Below are calculated values for 8 crystals of space group P-6m2. The table gives the minimum direct gaps, computed with PBEsol in CP2K. All structures come from an earlier relaxation with PBE+D3(BJ). The calculations do not give the mean atomic mass. It is derived from the formula of each crystal.

| crystal | mean atomic mass (u) | minimum direct gap (eV) |
|---|---|---|
| WMoSe4 | 99.3 | 1.36 |
| WMoSe2S2 | 83.6 | 0.67 |
| WSeS | 98.3 | 0.97 |
| WMoS4 | 68.0 | 1.56 |
| MoTeSe | 100.8 | 0.68 |
| MoSeS | 69.0 | 0.86 |
| WTeSe | 130.1 | 0.73 |
| W3MoSe8 | 106.6 | 1.28 |

The minimum direct gap is largest for WMoS4 (1.56 eV) and smallest for WMoSe2S2 (0.67 eV). The data give no clear trend between the mean atomic mass and the minimum direct gap. WMoS4 and MoSeS have nearly the same mean atomic mass, 68.0 u and 69.0 u. Their minimum direct gaps differ clearly, with 1.56 eV against 0.86 eV.